For 8 crystals of space group Immm we have calculated the densities of states near the Fermi level with LDA, using FLEUR, and the results are collected in the following table. Before these calculations were made, the crystal structures had been relaxed with a different method, PBEsol. The mean atomic mass in the table is not a result of the calculations but follows directly from the formula.

```
crystal,DOS within 0.2 eV of the Fermi level (states/eV per atom),mean atomic mass (u)
Hf3Ti2N5,0.34,70.12
Ti2WN3,0.44,53.60
ReW3,0.65,184.43
Ni2Mo,0.71,71.11
AlMo3,0.74,78.71
VCu2,0.77,59.34
VNi2,0.85,56.11
Co2Ni3,1.23,58.79
```

Comparing the density of states near the Fermi level with the mean atomic mass, we find no clear pattern connecting the two for these crystals. Splitting the table into the 3 crystals that contain nickel and those that do not, we find mean values of the density of states near the Fermi level of 0.93 states/eV per atom and 0.59 states/eV per atom respectively.